Crystals that contain sulfur: density and volume per atom

This table contains density and volume per atom of 10 crystals that contain sulfur. The values come from optB88-vdW calculations run in VASP. Unlike the other columns, the mean atomic mass does not come from the calculations but from the formula.

```
crystal    structure  mean atomic mass (u)  density (g/cm³)  volume per atom (Å³)
TaS2       CdI2 type                    82              6.9                  19.8
CdS         wurtzite                    72              4.6                  25.9
PtS2       CdI2 type                    86              7.6                  18.9
HfS2       CdI2 type                    81              6.0                  22.5
HgS      zinc blende                   116              7.2                  26.9
SnS2       CdI2 type                    61              4.3                  23.5
ScS        rock salt                    39              3.6                  17.7
PbS        rock salt                   120              7.4                  26.9
ZnS         wurtzite                    49              4.0                  20.1
MgS         wurtzite                    28              2.1                  22.8
```

The data show a tendency for density to increase with mean atomic mass: entries with a higher mean atomic mass mostly have a higher density. HgS and PtS2 do not follow this tendency. HgS has the higher mean atomic mass (116 u against 86 u), but its density is lower (7.2 g/cm³ against 7.6 g/cm³).

Density is mean atomic mass over volume per atom. For HgS the volume per atom is 26.9 Å³, for PtS2 it is 18.9 Å³. That gap is large enough that HgS is less dense despite its heavier atoms. Mean density: 3.6 g/cm³ for the 3 crystals that have the wurtzite structure, 6.1 g/cm³ for the remaining ones. PtS2 has the highest density, at 7.6 g/cm³. MgS has the lowest, at 2.1 g/cm³.